**Distance to the site's neighbours, change in volume per atom and density of states near the Fermi level in point defects in crystals that contain iridium**

The table below lists the distance to the site's neighbours, change in volume per atom and density of states near the Fermi level of 17 point defects in crystals that contain iridium, all of which I calculated with PBEsol in VASP 6.6.1.

| crystal | crystal structure | defect | mean distance to neighbours (Å) | change in volume (%) | DOS within 0.4 eV of the Fermi level (states/eV per atom) |
|---|---|---|---|---|---|
| Ir3WO8 | R-3 | 12.5% N | 1.934 | -0.068 | 0.26 |
| TiIrO4 | Cmmm | Cl-doped, cell of 24 atoms | 2.346 | 3.053 | 0.34 |
| Co2NiIr | P3m1 | 12.5% Fe | 2.517 | 0.165 | 1.21 |
| NiIrSi2 | Pmn2_1 | 25% Cu | 2.546 | -1.386 | 0.24 |
| Co5Ir3 | Fmm2 | 8.33% Au, −3.6% biaxial strain in the (100) plane | 2.579 | 0.754 | 1.19 |
| LiGa2Ir | Heusler | Ge-doped, cell of 32 atoms | 2.585 | 0.159 | 0.38 |
| Al2CuIr | P4/mmm | 25% Zn | 2.585 | -0.340 | 0.28 |
| AlIr2Si2 | P-3m1 | 16.7% Cu | 2.613 | 0.844 | 0.15 |
| PdPt2IrSi4 | Pm | 12.5% Ge | 2.615 | 1.126 | 0.24 |
| Al2CoIr | P4/mmm | 12.5% Ga | 2.697 | 0.282 | 0.32 |
| IrRu5 | P-6m2 | 2.22% Ag | 2.716 | 0.366 | 0.81 |
| Ir | fcc | Ag-doped, cell of 27 atoms | 2.747 | 0.543 | 0.99 |
| IrMo3 | Pm-3n | 12.5% Pt | 2.774 | 0.094 | 1.07 |
| Hf2Ir | I4/mcm | 25% Ag | 2.819 | 0.054 | 1.12 |
| Zr2Ir | I4/mcm | Ag-doped, cell of 24 atoms | 2.839 | 0.126 | 1.17 |
| Lu2AgIrBi2 | R3m | Pt-doped, cell of 24 atoms | 2.858 | -0.787 | 0.18 |
| YIr2 | cubic Laves | Sc-doped, cell of 24 atoms | 3.107 | -0.769 | 0.76 |

I find the highest density of states near the Fermi level for Co2NiIr with 12.5% Fe and the lowest for AlIr2Si2 with 16.7% Cu, at 1.21 states/eV per atom and 0.15 states/eV per atom respectively. In this table the distance to the site's neighbours and the density of states near the Fermi level show no clear relation. The 3 crystals that contain silicon have a mean density of states near the Fermi level of 0.21 states/eV per atom. The others average 0.72 states/eV per atom.